Calculations with RPBE in GPAW 26.7.0 provided the ionisation energy, electron affinity and band gap of the 19 films with (100) faces listed here. All calculations start from structures relaxed with PBEsol.

| crystal | crystal structure | film | ionisation energy (eV) | electron affinity (eV) | band gap (eV) |
|---|---|---|---|---|---|
| GeSnO4(100) | Cmmm | 6.5 Å | 7.9 | 6.702 | 1.190 |
| ZnCl2(100) | Pna2_1 | 6.4 Å | 7.3 | 2.543 | 4.757 |
| Ga2O3(100) | C2/m | 6.0 Å | 7.0 | 4.744 | 2.292 |
| TaNO(100) | C2/m | 12.4 Å | 6.8 | 4.657 | 2.121 |
| AgIO4(100) | I-42m | 5.2 Å | 6.7 | 5.572 | 1.153 |
| Li2GeO3(100) | Cmc2_1 | 9.6 Å | 6.0 | 2.138 | 3.906 |
| Zn4CdSe4S(100) | Imm2 | 4.0 Å | 5.7 | 2.979 | 2.702 |
| Al5As2P3(100) | Imm2 | 7.9 Å | 5.5 | 4.202 | 1.347 |
| Zn6TeSe3S2(100) | C2 | 11.9 Å | 5.4 | 3.554 | 1.854 |
| GaInTe5(100) | I-4 | 15.9 Å | 5.3 | 4.313 | 0.981 |
| GaIn2P3(100) | I-4m2 | 4.0 Å | 5.3 | 3.662 | 1.602 |
| In2SeS(100) | Pmn2_1 | 6.0 Å | 5.3 | 4.535 | 0.727 |
| Sn2SeS(100) | Pmn2_1 | 8.2 Å | 5.0 | 3.933 | 1.031 |
| Cd4HgTe5(100) | I-4 | 10.3 Å | 4.9 | 3.820 | 1.065 |
| K2PtH4(100) | I4/mmm | 14.2 Å | 4.8 | 2.146 | 2.664 |
| CuAgAs2S2(100) | Pmn2_1 | 5.7 Å | 4.8 | 3.702 | 1.088 |
| Al3BiAs2(100) | I-4m2 | 8.3 Å | 4.3 | 3.866 | 0.447 |
| Si2Sn(100) | I4_1/amd | 8.2 Å, H-capped | 4.3 | 3.454 | 0.819 |
| AlFeF5(100) | Immm | 7.2 Å | 4.0 | 3.737 | 0.227 |

Of the crystals listed, ZnCl2(100) has the largest band gap (4.757 eV) and AlFeF5(100) the smallest (0.227 eV). In general, the ionisation energy is higher where the band gap is larger.

K2PtH4(100) and AgIO4(100) run against this tendency. The band gap is 2.664 eV for K2PtH4(100) and 1.153 eV for AgIO4(100), but the ionisation energy of K2PtH4(100), 4.8 eV, is lower than that of AgIO4(100), 6.7 eV. GeSnO4(100) and Zn4CdSe4S(100) form another exception. Although Zn4CdSe4S(100) has the larger band gap of the two, at 2.702 eV compared with 1.190 eV, its ionisation energy of 5.7 eV is lower than the 7.9 eV of GeSnO4(100).